This table contains 6 point defects in crystals that contain copper with their maximum atomic spin moment and gap between filled and empty levels, calculated with B3LYP in VASP. The calculations use structures previously relaxed with PBEsol.

| crystal | crystal structure | defect | max. spin moment of an atom (μB) | gap between filled and empty levels (eV) |
|---|---|---|---|---|
| GaInCu2O4 | P-3m1 | Ga vacancy, cell of 31 atoms | 0.248 | 0.00 |
| AlCuSi2O6 | C2/c | Hg-doped, cell of 40 atoms | 0.418 | 0.00 |
| AlGaCu2O4 | P-3m1 | Cu-on-Al antisite, −1.2% biaxial strain in the (0001) plane, cell of 32 atoms | 0.908 | 0.96 |
| AlInCu2O4 | P-3m1 | Cu-on-In antisite, cell of 32 atoms | 0.876 | 0.97 |
| CrCuS2 | R3m | S-on-Cu antisite, +3% biaxial strain in the (0001) plane, cell of 28 atoms | 3.048 | 1.29 |
| CsCuO2 | Cmcm | 12.5% Zn | 0.225 | 2.30 |

Gap between filled and empty levels and maximum atomic spin moment show no clear relation in this table.